The calculations covered 6 crystals of two elements. They were done in the unnamed plane-wave code with PBEsol. The table records the degree of spin polarisation near the Fermi level, Young's modulus, bulk modulus and elastic constant C11 for each.

\begin{tabular}{lrrrr}
\hline
crystal & degree of spin polarisation (\%) & Young's modulus (GPa) & bulk modulus (GPa) & C11 (GPa) \\
\hline
Co2W (cubic Laves) & 11 & 421 & 317.2 & 499.2 \\
Mn4N (Pm-3m) & 59 & 391 & 244.5 & 493.6 \\
Ni7Ru (Fm-3m) & 45 & 280 & 236.5 & 324.8 \\
ZrFe2 (cubic Laves) & 15 & 196 & 175.0 & 251.7 \\
Al2Co (CdI2 type) & 3 & 161 & 123.7 & 202.4 \\
ZnCo (P6/mmm) & 38 & 140 & 129.3 & 227.4 \\
\hline
\end{tabular}

We saw a tendency in the table. Where the Young's modulus was higher, the bulk modulus was mostly higher too. Compare Al2Co with ZnCo. The Young's modulus of Al2Co was 161 GPa, that of ZnCo was 140 GPa. The bulk modulus came to 123.7 GPa and 129.3 GPa. So the bulk modulus of Al2Co was lower, against the tendency. Co2W had the highest Young's modulus in the table, 421 GPa. ZnCo had the lowest, 140 GPa.